**Crystals of space group P-6m2 that contain zirconium compared by Fermi velocity and mean nearest-neighbour distance**

For 6 crystals of space group P-6m2 that contain zirconium we have calculated the Fermi velocity and mean nearest-neighbour distance with PBEsol, using VASP, and the results are collected in the following table.

| crystal | mean Fermi velocity (×10⁵ m/s) | mean nearest-neighbour distance (Å) |
|---|---|---|
| ZrMoC2 | 4.4 | 2.205 |
| ZrRuN2 | 2.8 | 2.199 |
| BaLu2Zr | 2.6 | 3.266 |
| YZrHf2 | 2.7 | 3.129 |
| ZrVC2 | 4.1 | 2.121 |
| LuZrHf2 | 2.8 | 3.126 |

In most cases, a crystal with a higher Fermi velocity has a smaller mean nearest-neighbour distance, though this should be read as a tendency rather than a strict rule. Looking closely, ZrMoC2 and ZrRuN2 do not fit the pattern. The Fermi velocity is 4.4 ×10⁵ m/s for ZrMoC2 and 2.8 ×10⁵ m/s for ZrRuN2, while the mean nearest-neighbour distance is 2.205 Å for ZrMoC2 and 2.199 Å for ZrRuN2, so the mean nearest-neighbour distance of ZrMoC2 is larger. Of the crystals in the table, BaLu2Zr has the largest mean nearest-neighbour distance, 3.266 Å, and ZrVC2 the smallest, 2.121 Å.